For 6 crystals of space group P4/nmm I computed the Debye temperature and lattice parameter c with r2SCAN in GPAW 26.7.0. The table gives the results. The mean atomic mass is not a calculated result but follows from the formula.

```
crystal,mean atomic mass (u),elastic Debye temperature (K),c (Å)
KMnAs,56,265.43,7.84
KNaSe,47,222.09,7.25
NaTiAs,49,302.27,7.18
NaCuSe,55,273.17,6.84
NaCuS,40,352.20,6.62
CoSiGe,53,406.85,5.53
```

The Debye temperature ranges from 222.09 K for KNaSe to 406.85 K for CoSiGe. As a tendency, the crystals whose lattice parameter c is larger have a lower Debye temperature. KMnAs and KNaSe go against this. KMnAs has the larger lattice parameter c of the two (7.84 Å against 7.25 Å), but its Debye temperature of 265.43 K is higher than the 222.09 K of KNaSe.